For 10 crystals that contain ruthenium, the density of states near the Fermi level, degree of spin polarisation near the Fermi level and maximum atomic spin moment given in the table were obtained from LDA calculations performed with VASP 6.6.1. Prior to these calculations, all structures were relaxed with PBEsol. The mean atomic mass given in the table follows from the composition alone and does not depend on the calculations.

| crystal | structure | mean atomic mass (u) | DOS within 0.2 eV of the Fermi level (states/eV per atom) | degree of spin polarisation (%) | max. spin moment of an atom (μB) |
|---|---|---|---|---|---|
| BaSrRu2O6 | Imm2 | 52.31 | 0.72 | 4.0 | 0.888 |
| BaSrRu2O6 | Fm-3m | 52.31 | 0.81 | 7.9 | 0.665 |
| FeRuBi2O6 | R3 | 67.09 | 0.75 | 8.3 | 3.427 |
| Mn3In2Ru3C2 | P4mm | 72.17 | 0.78 | 11.4 | 2.182 |
| AlCoRu | Cmcm | 62.33 | 1.13 | 11.9 | 1.330 |
| Co3Ru | P-6m2 | 69.47 | 1.12 | 14.5 | 1.528 |
| Co3RuSi4 | R3 | 48.78 | 0.70 | 14.8 | 0.132 |
| AlGaCo2Cu2Ru2 | P4mm | 67.98 | 1.29 | 33.0 | 0.900 |
| La2AlRuO6 | I4/m | 50.19 | 0.47 | 68.6 | 0.687 |
| ScRuBi2O6 | R3 | 66.00 | 0.46 | 76.5 | 0.721 |

- Of all entries, FeRuBi2O6 shows the largest maximum atomic spin moment, 3.427 μB, and Co3RuSi4 the smallest, 0.132 μB.
- A larger maximum atomic spin moment is mostly found in crystals whose mean atomic mass is also higher.
- This trend does not hold for every pair, however. Of Co3Ru and FeRuBi2O6, Co3Ru has the higher mean atomic mass (69.47 u against 67.09 u), yet its maximum atomic spin moment (1.528 μB) is smaller than that of FeRuBi2O6 (3.427 μB).
- FeRuBi2O6 and AlGaCo2Cu2Ru2 are almost equal in mean atomic mass, at 67.09 u and 67.98 u, but their maximum atomic spin moments of 3.427 μB and 0.900 μB are clearly distinct.